## Calculated mean nearest-neighbour distance and band gap of crystals of space group C2

Below you will find 10 crystals of space group C2, together with their mean nearest-neighbour distance and band gap. These numbers were calculated using VASP 6.6.1 and PBEsol.

| crystal | mean nearest-neighbour distance (Å) | band gap (eV) |
|---|---|---|
| Sc3InSi4O14 | 1.718 | 4.04 |
| Pb3As2O8 | 1.878 | 3.27 |
| MgZnFe2F10 | 1.920 | 0.89 |
| Nb2ZnCdS7 | 2.289 | 0.64 |
| KCrAs2S7 | 2.303 | 0.46 |
| Al3Ga6InSb2P12 | 2.379 | 0.00 |
| AlCuSb2P2 | 2.394 | 0.00 |
| Ti2WSi3Ge3 | 2.578 | 0.00 |
| ZrNbSi2Ge2 | 2.630 | 0.00 |
| Cd2Sn2Bi3Sb | 2.832 | 0.00 |

The 3 crystals that contain antimony have a mean band gap of 0.00 eV, while the rest have a mean of 1.33 eV. Broadly speaking, where the mean nearest-neighbour distance is larger, the band gap is smaller. Measured band gaps are usually larger than those calculated with PBEsol.